### Crystals of space group Cmmm that contain silicon, density, formation energy and volume per atom

Table of density, formation energy and volume per atom, calculated with PBEsol in VASP, covering 17 crystals of space group Cmmm that contain silicon. The column of mean atomic mass was worked out from the formulae, not calculated.

```
crystal     density (g/cm³)  formation energy (eV/atom)  mean atomic mass (u)  volume per atom (Å³)
ZrHf7Si8               9.55                       -0.55                    98                 17.01
LaYRu4Si4              7.36                       -0.91                    74                 16.79
AlSi                   2.97                        0.20                    28                 15.39
Ti3NiSi8               3.87                       -0.34                    36                 15.28
ZrHfTi6Si8             5.44                       -0.59                    49                 14.92
Ti6TaNbSi8             5.63                       -0.55                    49                 14.49
TiCoNi2Si8             4.51                       -0.35                    37                 13.76
TaW3Si8                9.73                       -0.46                    80                 13.62
NbW3Si8                8.83                       -0.48                    72                 13.62
TiW2MoSi8              7.57                       -0.52                    61                 13.46
Co3PtSi8               6.23                       -0.57                    50                 13.24
Co3RuSi8               5.32                       -0.51                    42                 13.07
ZrNbNi4Si4             6.77                       -0.77                    53                 13.03
Ni3PtSi4               8.49                       -0.35                    60                 11.82
SiSn2CO8               5.11                       -1.43                    34                 10.97
Ni5Si3                 7.35                       -0.57                    47                 10.67
NbSi3O8                4.82                       -2.05                    25                  8.76
```

In crystals whose mean atomic mass is higher, the density is mostly higher. The trend fails for LaYRu4Si4 and Ni3PtSi4. Although the mean atomic mass of LaYRu4Si4 is higher (74 u, against 60 u), its density is lower, at 7.36 g/cm³ against 8.49 g/cm³. Why LaYRu4Si4 is less dense than Ni3PtSi4 despite its heavier atoms: each atom takes up more space (16.79 Å³ against 11.82 Å³). Since density is mass over volume per atom, that accounts for it. Of all entries, TaW3Si8 shows the highest density (9.73 g/cm³) and AlSi the lowest (2.97 g/cm³).